# Crystals of three elements: Debye temperature, minimum direct gap and density

The Debye temperature, minimum direct gap and density of 8 crystals of three elements were computed at the SCAN level with GPAW 26.7.0. The table below collects the results.

```
crystal         structure  elastic Debye temperature (K)  minimum direct gap (eV)  density (g/cm³)
Rb3AuO              Pm-3m                            155                    0.302            4.696
Li3AuO              Pm-3m                            347                    1.571            6.350
CaLiH3   cubic perovskite                            869                    2.904            1.772
HfNiSi       half-Heusler                            430                    1.386            9.377
ZrPtGe       half-Heusler                            336                    2.151           10.420
ZnBeS2              P-4m2                            493                    3.622            3.419
Na3AuO              Pm-3m                            269                    1.341            5.032
HfNiGe       half-Heusler                            394                    1.453           10.650
```

The calculated Debye temperature was highest for CaLiH3 (869 K) and lowest for Rb3AuO (155 K). A higher Debye temperature generally went together with a larger minimum direct gap. Against this tendency, the minimum direct gap of HfNiSi (1.386 eV) was smaller than that of ZrPtGe (2.151 eV), even though its Debye temperature was higher (430 K against 336 K). The 3 crystals that contain oxygen had a mean Debye temperature of 257 K, the others one of 504 K.